The gap between filled and empty levels and change in volume per atom in this table belong to 7 phosphorus-doped crystals and result from calculations with r2SCAN in the unnamed plane-wave code.

| crystal | crystal structure | defect | gap between filled and empty levels (eV) | change in volume (%) |
|---|---|---|---|---|
| CdSiN2 | Pna2_1 | P-doped, cell of 32 atoms | 1.42 | 4.27 |
| NbInO4 | P2/c | P-doped, cell of 24 atoms | 1.27 | 7.10 |
| Ti4Bi2O11 | C2/m | P-doped, cell of 34 atoms | 0.48 | 5.33 |
| Mg3BN3 | P4/mmm | P-doped, cell of 56 atoms | 0.09 | 3.71 |
| Ge3Sn | P6_3mc | P-doped, cell of 32 atoms | 0.00 | −0.11 |
| GaCuTeSe | I2_12_12_1 | P-doped, cell of 32 atoms | 0.00 | −0.97 |
| ZnO | wurtzite | P-doped, cell of 48 atoms | 0.00 | 1.09 |

You can see a tendency for the gap between filled and empty levels to be larger where the change in volume per atom is larger. The tendency breaks for P-doped NbInO4 and P-doped CdSiN2. With 7.10 % against 4.27 %, the change in volume per atom of P-doped NbInO4 is larger, yet its gap between filled and empty levels (1.27 eV) is smaller than that of P-doped CdSiN2 (1.42 eV).